# Computed electron affinity and band gap of films that contain nitrogen

This table covers 7 films that contain nitrogen. For each crystal it gives electron affinity and band gap, as calculated with HSEsol in the unnamed code. Relaxation of the structures was done separately, with PBE.

| crystal | crystal structure | film | electron affinity (eV) | band gap (eV) |
|---|---|---|---|---|
| Sc3AlN4(010) | C2/m | 4.7 Å | 2.8 | 1.28 |
| YScIn2N4(11-20) | – | 7 Å, Y at the surface | 2.7 | 2.06 |
| BN(110) | zinc blende | 3.8 Å | 5.4 | 1.76 |
| Al9SbAs2N6(100) | – | 10 Å, Sb at the surface | 3.7 | 1.99 |
| La4Se3N2(100) | Pnnm | 10.8 Å | 3.3 | 1.60 |
| ScInN2(11-20) | – | 7 Å, Sc at the surface | 3.0 | 2.27 |
| ScAlIn2N4(010) | Cm | 5.2 Å | 3.6 | 1.68 |

Sorting the table by the electron affinity does not bring the band gaps into any clear order. The band gap is largest for ScInN2(11-20) (2.27 eV). It is smallest for Sc3AlN4(010) (1.28 eV).